17 crystals that contain tin, volume per atom and effective hole mass. All values calculated with PBE in VASP 6.6.1.

| crystal | structure | volume per atom (Å³) | hole mass (mₑ) |
|---|---|---|---|
| Cs2MnSnTe4 | Fddd | 44.2 | 0.390 |
| CsSnBr3 | cubic perovskite | 40.9 | 0.067 |
| NaSnBr2Cl | P4/mmm | 37.7 | 0.059 |
| CaHgSnSe3 | P-6 | 35.0 | 0.754 |
| Sc2GeSnTe5 | Cm | 30.9 | 0.212 |
| Ge2SnTe3 | Cm | 30.3 | 0.123 |
| Zn6SnTe6Se | Cm | 28.7 | 0.463 |
| Ge8Sn4Te8Se3S | P3m1 | 28.2 | 0.147 |
| Si2SnS6 | C2 | 24.5 | 1.764 |
| SrLi2SnS4 | I-42m | 22.8 | 0.897 |
| Hf2Sn2S5O3 | Cm | 19.8 | 0.928 |
| GeSnN2 | P2_1/c | 17.1 | 0.704 |
| HfSn3O8 | Cmmm | 12.7 | 1.633 |
| HfGeSn2O8 | Cmm2 | 11.9 | 1.649 |
| SiGeSn2O8 | Immm | 10.7 | 1.421 |
| Si3GeSn4O16 | Pmm2 | 10.6 | 1.483 |
| SiGe2SnO8 | Cmm2 | 10.0 | 1.430 |

Si2SnS6 has the largest effective hole mass in the table (1.764 mₑ), NaSnBr2Cl the smallest (0.059 mₑ). The table shows a tendency toward a smaller effective hole mass in crystals with a larger volume per atom. Si2SnS6 and SiGeSn2O8 depart from this. The volume per atom of Si2SnS6 is larger (24.5 Å³ against 10.7 Å³), but its effective hole mass is larger (1.764 mₑ against 1.421 mₑ). The same departure occurs for CaHgSnSe3 relative to Ge8Sn4Te8Se3S: with volume per atom at 35.0 Å³ against 28.2 Å³, the effective hole mass of CaHgSnSe3 is larger, at 0.754 mₑ against 0.147 mₑ. The mean effective hole mass is 1.424 mₑ among the 6 crystals that contain oxygen and 0.507 mₑ among the others.